## Young's modulus, formation energy and elastic constant C12 of crystals of space group Fd-3m

The Young's modulus, formation energy and elastic constant C12 of 8 crystals of space group Fd-3m are given in the table. All of them were obtained from calculations with PBE in GPAW.

| crystal | Young's modulus (GPa) | formation energy (eV/atom) | C12 (GPa) |
|---|---|---|---|
| GaH3 | 66 | 0.2717 | 16.69 |
| Sn3N4 | 241 | 0.2318 | 120.92 |
| Ge3N4 | 388 | 0.0823 | 152.45 |
| AlH3 | 74 | -0.0115 | 16.54 |
| SnO2 | 41 | -1.2156 | 72.60 |
| Ta2Zn2O7 | 186 | -2.1308 | 82.38 |
| Ba2Ta2O7 | 219 | -2.8435 | 107.13 |
| Sr2Ta2O7 | 238 | -2.9820 | 99.28 |

Ge3N4 has the highest Young's modulus in the table, at 388 GPa. The lowest Young's modulus belongs to SnO2, at 41 GPa. As a rough guide, the crystals whose Young's modulus is higher are mostly also the ones whose elastic constant C12 is higher. The tendency does not hold for AlH3 and SnO2. Although AlH3 has a higher Young's modulus (74 GPa against 41 GPa), its elastic constant C12 (16.54 GPa) is lower than that of SnO2 (72.60 GPa).